## Crystals that contain scandium compared by effective electron mass and band gap

We calculated the effective electron mass and band gap of 6 crystals that contain scandium with PBE in CP2K 2026.2, and the results are listed below. The crystal structures had been relaxed beforehand with PBEsol. The mean atomic mass is not a result of the calculations. It follows directly from the formula.

```
crystal,structure,electron mass (mₑ),mean atomic mass (u),band gap (eV)
Sc5InN6,Cmmm,0.260,35,0.315
ScAl2InN4,P4/mmm,0.288,34,0.399
ScAuSn2O6,Pmm2,0.260,58,0.590
YScInN3,Imm2,0.388,48,1.172
ScGaN2,R3m,0.222,36,2.174
ScTaPb2O6,Imm2,0.318,74,2.761
```

No crystal here goes above the band gap of ScTaPb2O6, which is 2.761 eV, or below that of Sc5InN6, which is 0.315 eV. As a rule of thumb, the band gap tends to be larger where the mean atomic mass is higher. There are exceptions. Not every crystal fits, though. ScAuSn2O6 has a higher mean atomic mass than ScGaN2 (58 u against 36 u), yet a smaller band gap (0.590 eV against 2.174 eV). Taking the 3 crystals that contain indium on their own, their band gap averages 0.629 eV. For the remaining crystals the mean is 1.842 eV.